This exercise uses 13 crystals of three elements. Their minimum direct gaps come from calculations with HSEsol in VASP. Before these calculations, the structures had been relaxed with rev-vdW-DF2. The mean atomic mass is not a calculated result. It follows from the formula.

```
crystal,structure,mean atomic mass (u),minimum direct gap (eV)
HgCdTe2,C2/m,142.05,0.31
CdPbTe2,P-3m1,143.70,0.52
Sn4Se3S,Pm,92.98,1.19
PdPtSe4,P2_1/c,102.90,1.28
AlB5As6,Pm,44.21,1.31
Mo2Te3Se,P2_1/m,108.95,1.35
TiAsI,P3m1,83.23,1.40
CdSnO2,P4/nmm,65.78,1.85
FePS3,C2/m,36.60,2.62
GeSnO2,Pmn2_1,55.83,2.82
PbTiO3,P4mm,60.61,3.54
AlB5N6,Pm,13.76,3.86
AlBN2,Pmmn,16.45,4.97
```

The minimum direct gap ranges from 0.31 eV for HgCdTe2 to 4.97 eV for AlBN2. There is a trend. A larger minimum direct gap tends to go with a lower mean atomic mass. Not every pair follows the trend. Take CdSnO2 and AlB5As6, with a minimum direct gap of 1.85 eV and 1.31 eV. The mean atomic mass values are 65.78 u and 44.21 u. So the mean atomic mass of CdSnO2 is higher, against the trend. The tendency fails for Mo2Te3Se and Sn4Se3S too. For Mo2Te3Se, the minimum direct gap is 1.35 eV. For Sn4Se3S, it is 1.19 eV. So Mo2Te3Se has the larger minimum direct gap. But the mean atomic mass of Mo2Te3Se is 108.95 u, and that of Sn4Se3S is 92.98 u. The mean atomic mass of Mo2Te3Se is therefore higher. The mean minimum direct gap is 0.73 eV for the 3 crystals that contain tellurium. For the others it is 2.48 eV.